## Results for films with (100) faces that contain molybdenum: work function and density of states near the Fermi level

For this sheet I ran LDA calculations in SIESTA 5.4.2 on 11 films with (100) faces that contain molybdenum. The table gives the resulting work function and density of states near the Fermi level. The geometries come from a prior relaxation with PBEsol.

| crystal | crystal structure | film | work function (eV) | DOS within 0.2 eV of the Fermi level (states/eV per atom) |
|---|---|---|---|---|
| Ta3W5Mo2(100) | – | 8 Å, Mo at the surface | 3.69 | 1.20 |
| TaWMo(100) | – | 8 Å, Mo at the surface | 3.81 | 0.97 |
| HfMoN2(100) | Pnnm | 7.5 Å | 4.08 | 0.70 |
| W4Mo(100) | C2/m | 6.4 Å | 4.16 | 1.00 |
| W2Mo5(100) | C2/m | 9.4 Å | 3.93 | 0.92 |
| Ti2Mo2CN(100) | I-4m2 | 6.3 Å | 3.88 | 0.84 |
| NiPtMo(100) | Imm2 | 4.0 Å | 4.90 | 1.23 |
| WMo(100) | Cmmm | 4.7 Å | 3.89 | 1.95 |
| Ta5Nb2W5Mo3(100) | – | 8 Å, Nb at the surface | 3.66 | 1.11 |
| Ta5Re2W5Mo3(100) | – | 8 Å, Re at the surface | 3.87 | 0.99 |
| WMoN2(100) | Imm2 | 4.3 Å | 4.25 | 0.66 |

In this table WMo(100) has the highest density of states near the Fermi level, 1.95 states/eV per atom, and WMoN2(100) the lowest, 0.66 states/eV per atom. No clear tendency links the density of states near the Fermi level to the work function among these crystals. Nearly the same work function does not mean the same density of states near the Fermi level here: Ti2Mo2CN(100) has 3.88 eV and 0.84 states/eV per atom, WMo(100) has 3.89 eV and 1.95 states/eV per atom.